### Results of a calculation of substitution energy and maximum gap near the Fermi level for chlorine-doped crystals

We calculated the substitution energy and maximum gap near the Fermi level of 9 chlorine-doped crystals with PBE as implemented in GPAW, and the table that follows reports the values obtained.

```json
[
  {"crystal": "TiO2", "crystal structure": "P4_2/mnm", "defect": "Cl-doped, cell of 24 atoms", "substitution energy (eV)": 2.953, "max. gap near the Fermi level (eV)": 1.958},
  {"crystal": "ZnS", "crystal structure": "P6_3mc", "defect": "Cl-doped, cell of 48 atoms", "substitution energy (eV)": 1.584, "max. gap near the Fermi level (eV)": 1.697},
  {"crystal": "MgPbSeS", "crystal structure": "R3m", "defect": "Cl-doped, cell of 28 atoms", "substitution energy (eV)": 0.269, "max. gap near the Fermi level (eV)": 0.748},
  {"crystal": "Ba2LaNbO6", "crystal structure": "C2/m", "defect": "Cl-doped, cell of 30 atoms", "substitution energy (eV)": 3.200, "max. gap near the Fermi level (eV)": 3.198},
  {"crystal": "MgSn2PbO6", "crystal structure": "R3", "defect": "Cl-doped, cell of 30 atoms", "substitution energy (eV)": 2.789, "max. gap near the Fermi level (eV)": 1.493},
  {"crystal": "PbS", "crystal structure": "rock salt", "defect": "Cl-doped, cell of 32 atoms", "substitution energy (eV)": -0.212, "max. gap near the Fermi level (eV)": 0.251},
  {"crystal": "GaCuSeS", "crystal structure": "Cc", "defect": "Cl-doped, +0.75% biaxial strain in the (001) plane, cell of 32 atoms", "substitution energy (eV)": 1.064, "max. gap near the Fermi level (eV)": 0.252},
  {"crystal": "Zn4SeS3", "crystal structure": "Amm2", "defect": "Cl-doped, cell of 32 atoms", "substitution energy (eV)": 1.180, "max. gap near the Fermi level (eV)": 1.633},
  {"crystal": "ZnTe", "crystal structure": "zinc blende", "defect": "Cl-doped, cell of 32 atoms", "substitution energy (eV)": 0.605, "max. gap near the Fermi level (eV)": 0.972}
]
```

On the whole, the maximum gap near the Fermi level is larger where the substitution energy is higher, even if not every pair of crystals follows this pattern. Not all crystals follow the trend, as Cl-doped MgSn2PbO6 and Cl-doped ZnS show. The substitution energy is higher for Cl-doped MgSn2PbO6 (2.789 eV versus 1.584 eV), but the maximum gap near the Fermi level of Cl-doped MgSn2PbO6, 1.493 eV, is smaller than that of Cl-doped ZnS, 1.697 eV.

The calculated maximum gap near the Fermi level reaches its largest value for Cl-doped Ba2LaNbO6, namely 3.198 eV, and its smallest for Cl-doped PbS, namely 0.251 eV. The mean maximum gap near the Fermi level amounts to 2.216 eV among the 3 crystals that contain oxygen and to 0.925 eV among the remaining ones.